## Calculated outward shift of the neighbours, density of states near the Fermi level, maximum shift of a host atom and defect formation energy of point defects in crystals that contain platinum

Calculations with PBE in the unnamed code provided the outward shift of the neighbours, density of states near the Fermi level, maximum shift of a host atom and defect formation energy of 8 point defects in crystals that contain platinum, which are presented in the following table.

| crystal | crystal structure | defect | mean outward shift of neighbours (Å) | DOS within 0.4 eV of the Fermi level (states/eV per atom) | max. shift of a host atom (Å) | defect formation energy (eV) |
|---|---|---|---|---|---|---|
| PtRu5 | P-6m2 | Ru vacancy (site 2 of 3), +1.5% biaxial strain in the (0001) plane, cell of 23 atoms | −0.04 | 1.114 | 0.12 | 3.0 |
| Pt3Te4 | R-3m | Te vacancy (site 1 of 2), cell of 27 atoms | 0.08 | 0.391 | 0.30 | 2.1 |
| PtSb2 | Pa-3 | Pt vacancy, cell of 23 atoms | −0.10 | 0.393 | 0.13 | 1.7 |
| PtBi2 | P31m | Bi vacancy (site 1 of 3), cell of 26 atoms | −0.09 | 0.445 | 0.12 | 0.7 |
| Zn2Cd4PdPt | Pmm2 | Cd vacancy (site 1 of 4), cell of 31 atoms | −0.10 | 0.348 | 0.28 | 0.7 |
| Li2Ga4PtRh | R-3m | Li vacancy, cell of 31 atoms | −0.12 | 0.355 | 0.16 | 0.6 |
| FeNiPt | Cm | Pt-on-Fe antisite (next to 3 Fe, 6 Ni and 3 Pt), cell of 36 atoms | 0.04 | 0.983 | 0.08 | −0.1 |
| HfPtBi | I4mm | Pt-on-Bi antisite, cell of 27 atoms | −0.03 | 0.434 | 0.25 | −0.9 |

On the whole, a larger maximum shift of a host atom is accompanied by a lower density of states near the Fermi level. The Ru vacancy in PtRu5 and the Pt-on-Fe antisite in FeNiPt go against this tendency. The Ru vacancy in PtRu5 has the larger maximum shift of a host atom of the two (0.12 Å against 0.08 Å). Yet its density of states near the Fermi level is higher: 1.114 states/eV per atom against 0.983 states/eV per atom. The highest density of states near the Fermi level in the table belongs to the Ru vacancy in PtRu5, with 1.114 states/eV per atom. At the other end of the range lies the Cd vacancy in Zn2Cd4PdPt, with 0.348 states/eV per atom.

Only neutral defects are considered, and the energies refer to exchange of atoms with the pure elements.